## Computed values of density of states near the Fermi level and work function for films with (11-20) faces that contain platinum

Calculations with PBE in Quantum ESPRESSO were carried out for 11 films with (11-20) faces that contain platinum, and the resulting density of states near the Fermi level and work function are tabulated below.

<table>
<tr><th>crystal</th><th>crystal structure</th><th>film</th><th>DOS within 0.2 eV of the Fermi level (states/eV per atom)</th><th>work function (eV)</th></tr>
<tr><td>PtSb(11-20)</td><td>NiAs type</td><td>4.2 Å</td><td>0.4</td><td>4.050</td></tr>
<tr><td>Li2InPt3(11-20)</td><td>–</td><td>8 Å, In at the surface</td><td>0.5</td><td>4.263</td></tr>
<tr><td>PdPtBiSb(11-20)</td><td>P3m1</td><td>4.3 Å</td><td>0.5</td><td>3.826</td></tr>
<tr><td>LiPt(11-20)</td><td>–</td><td>8 Å, Li at the surface</td><td>0.5</td><td>3.838</td></tr>
<tr><td>Al3NiPt(11-20)</td><td>P3m1</td><td>4.2 Å</td><td>0.7</td><td>4.638</td></tr>
<tr><td>BaPtSb(11-20)</td><td>P-6m2</td><td>11.5 Å</td><td>0.7</td><td>3.519</td></tr>
<tr><td>CuPt(11-20)</td><td>WC type</td><td>6.8 Å</td><td>0.8</td><td>4.751</td></tr>
<tr><td>CoPtO2(11-20)</td><td>R-3m</td><td>4.3 Å</td><td>0.9</td><td>4.758</td></tr>
<tr><td>MgPtO2(11-20)</td><td>R-3m</td><td>5.9 Å</td><td>1.1</td><td>4.676</td></tr>
<tr><td>FeNi2Pt(11-20)</td><td>P-6m2</td><td>6.6 Å</td><td>1.1</td><td>4.609</td></tr>
<tr><td>PtRh(11-20)</td><td>R-3m</td><td>5.5 Å</td><td>2.1</td><td>5.113</td></tr>
</table>

On the whole, a higher density of states near the Fermi level is accompanied by a larger work function, though some exceptions occur. An exception to this is found in BaPtSb(11-20) and PtSb(11-20). The density of states near the Fermi level of BaPtSb(11-20) is higher (0.7 states/eV per atom against 0.4 states/eV per atom), yet its work function is smaller, at 3.519 eV compared with 4.050 eV. If the crystals that contain antimony are taken separately, 3 in number, their mean work function is found to be 3.798 eV, compared with 4.581 eV for the remainder.